For 11 films that contain scandium, the table gives the surface energy, band gap and ionisation energy calculated with PBEsol in Quantum ESPRESSO.

| crystal | crystal structure | film | surface energy (J/m²) | band gap (eV) | ionisation energy (eV) |
|---|---|---|---|---|---|
| LaScO3(100) | Pnma | 8.7 Å | 1.2 | 3.60 | 5.7 |
| Sc3Al2N5(010) | Immm | 8.8 Å | 1.2 | 0.75 | 3.9 |
| YScO3(010) | P2_1/m | 7.5 Å | 1.2 | 3.38 | 4.9 |
| ScZnAlO4(11-20) | R3m | 4.8 Å | 1.4 | 2.89 | 5.8 |
| ScTaO4(001) | P2/c | 10.2 Å | 1.4 | 3.33 | 6.8 |
| ScGaN2(10-10) | R-3m | 3.6 Å | 1.8 | 0.96 | 4.4 |
| Sc3C2F(11-20) | P-3m1 | 6.6 Å | 2.1 | 0.73 | 3.3 |
| Sc3AlN4(010) | C2/m | 6.2 Å | 2.7 | 0.97 | 3.5 |
| Sc4AlInN6(010) | C2/m | 14.1 Å | 2.7 | 0.52 | 3.5 |
| Sc5InN6(100) | C2/m | 9.6 Å | 2.8 | 0.57 | 3.5 |
| Sc3In2N5(100) | C2/m | 14.0 Å | 2.9 | 0.26 | 3.8 |

ScGaN2(10-10) and Sc3AlN4(010) have nearly the same band gap (0.96 eV and 0.97 eV) but clearly different surface energy, 1.8 J/m² against 2.7 J/m². Crystals with a larger band gap mostly have a lower surface energy. One exception is ScZnAlO4(11-20): its band gap is larger than that of Sc3Al2N5(010) (2.89 eV against 0.75 eV), yet its surface energy is higher (1.4 J/m² against 1.2 J/m²). A mean surface energy of 2.8 J/m² is found for the 3 crystals that contain indium, against 1.6 J/m² for the others.